This exercise uses calculated data for 8 crystals that contain bismuth. The table gives formation energy, mean nearest-neighbour distance and density, obtained with MACE-MPA-0 in MACE. Note on the mass column: it comes from the formula alone, not from the calculations.

```
crystal       structure  mean atomic mass (u)  formation energy (eV/atom)  mean nearest-neighbour distance (Å)  density (g/cm³)
NaBi             P4/mmm                115.98                     -0.3244                                3.443              6.6
Ge2BiSbTeSe4         Cm                102.16                     -0.2163                                2.670              5.7
PdPtBiSb           P3m1                158.06                     -0.3901                                2.784             11.7
LaLuBiP             R3m                138.46                     -1.1957                                2.958              8.1
ScBi3Se2O4         Amm2                 89.38                     -1.5379                                2.392              8.1
BaMgBiCl         P4/nmm                101.52                     -1.1563                                2.767              4.5
LaTi2BiO6          Pmm2                 53.96                     -2.8241                                1.988              6.2
Cd2Bi          P6_3/mmc                144.60                      0.0895                                3.146              8.9
```

There is a general trend between the density and the mean atomic mass. It is not strict, but a higher density mostly means a higher mean atomic mass. ScBi3Se2O4 and Ge2BiSbTeSe4 run against this tendency. Although ScBi3Se2O4 has the higher density (8.1 g/cm³, compared with 5.7 g/cm³ for Ge2BiSbTeSe4), its mean atomic mass of 89.38 u is lower than the 102.16 u of Ge2BiSbTeSe4.

The density of a crystal is its mean atomic mass divided by its volume per atom. For Ge2BiSbTeSe4 the mean atomic mass is the larger one. Its volume per atom, however, is 29.7 Å³, compared with 18.4 Å³ for ScBi3Se2O4. This larger volume makes Ge2BiSbTeSe4 the less dense of the two. We find the same kind of exception for LaTi2BiO6 and BaMgBiCl. Here LaTi2BiO6 has the higher density, 6.2 g/cm³ compared with 4.5 g/cm³. Its mean atomic mass should then follow the tendency. Instead, the mean atomic mass of LaTi2BiO6 is lower, at 53.96 u compared with 101.52 u for BaMgBiCl. Here BaMgBiCl has heavier atoms than LaTi2BiO6. One might therefore expect BaMgBiCl to be denser. But its atoms occupy 37.1 Å³ each, against 14.5 Å³ for LaTi2BiO6. The extra volume more than offsets the extra mass. The highest density in the table belongs to PdPtBiSb, at 11.7 g/cm³. The lowest belongs to BaMgBiCl, at 4.5 g/cm³.